Results for crystals of space group Pm-3m: density and volume per atom

Each of the 12 crystals of space group Pm-3m below was calculated with PBEsol in SIESTA, and the table gives the resulting density and volume per atom.

| crystal | density (g/cm³) | volume per atom (Å³) |
|---|---|---|
| CdNi3N | 9.12 | 11.02 |
| Fe3SnC | 9.02 | 10.98 |
| Nb4CN3 | 8.27 | 10.69 |
| La3PbC | 7.52 | 28.07 |
| NbSe | 6.73 | 21.20 |
| Sc3PbC | 6.37 | 18.45 |
| NbC | 6.37 | 13.67 |
| MgCu3O4 | 6.29 | 9.20 |
| Ba3AsN | 5.42 | 30.67 |
| ScSi4Sn3 | 4.88 | 21.82 |
| Ca3BiAs | 4.14 | 32.40 |
| NaLi3F4 | 2.61 | 9.52 |

In this table the volume per atom and the density show no clear relation. Density in g/cm³ = 1.6605 × (mean atomic mass in u) / (volume per atom in Å³).